### Calculated gap between filled and empty levels and maximum atomic spin moment of point defects in crystals that contain aluminium

For 20 point defects in crystals that contain aluminium, I calculated the gap between filled and empty levels and maximum atomic spin moment with HSE06, using VASP. The values are collected below. The geometries used here come from an earlier relaxation with PBE.

| crystal | crystal structure | defect | gap between filled and empty levels (eV) | max. spin moment of an atom (μB) |
|---|---|---|---|---|
| Al5GaAs6 | Cm | Si-doped, cell of 36 atoms | 0.000 | 0.08 |
| ScAlN2 | P3m1 | far pair of S dopants, cell of 36 atoms | 0.000 | 0.18 |
| YScAlN3 | P3m1 | Al vacancy, cell of 23 atoms | 0.000 | 0.38 |
| AlB2P3 | Cmc2_1 | Hg-doped, cell of 72 atoms | 0.000 | 0.07 |
| YAl2N3 | P-3m1 | Y vacancy, cell of 23 atoms | 0.000 | 0.29 |
| AlGaO3 | R-3 | 25% Zn | 0.000 | 0.13 |
| Al5GaN6 | Cm | 8.33% C | 0.000 | 0.34 |
| AlSb | zinc blende | Al vacancy, cell of 31 atoms | 0.117 | 0.23 |
| ScAlSb2 | R3m | Ca-doped, cell of 28 atoms | 0.119 | 0.05 |
| Al5GaAsP5 | Pmm2 | P-on-Al antisite (next to 4 P), cell of 24 atoms | 0.155 | 0.00 |
| AlGaInAs3 | P3m1 | As-on-Ga antisite, cell of 24 atoms | 0.220 | 0.00 |
| Al2SeS | – | Sb-doped, sheet, cell of 36 atoms | 0.256 | 0.28 |
| Al2InN3 | Cm | In vacancy (site 1 of 2), cell of 35 atoms | 0.383 | 0.52 |
| AlInSbAs | Pmm2 | Sb vacancy, cell of 31 atoms | 0.405 | 0.05 |
| Al2AsP | P-4m2 | Al-on-As antisite, cell of 32 atoms | 0.626 | 0.17 |
| Al2GaInO6 | R3 | Pb-doped, cell of 40 atoms | 0.938 | 0.27 |
| AlN | wurtzite | Pb-doped, −1.5% biaxial strain in the (0001) plane, cell of 36 atoms | 1.020 | 0.22 |
| ZnAl2O4 | spinel | Zn vacancy, cell of 27 atoms | 1.063 | 0.42 |
| VAlO4 | P6_3mc | Pb-doped, cell of 36 atoms | 1.260 | 0.23 |
| ScAlO3 | Cm | 25% Ti | 2.284 | 0.78 |

The maximum atomic spin moment and the gap between filled and empty levels vary largely independently of each other in these data.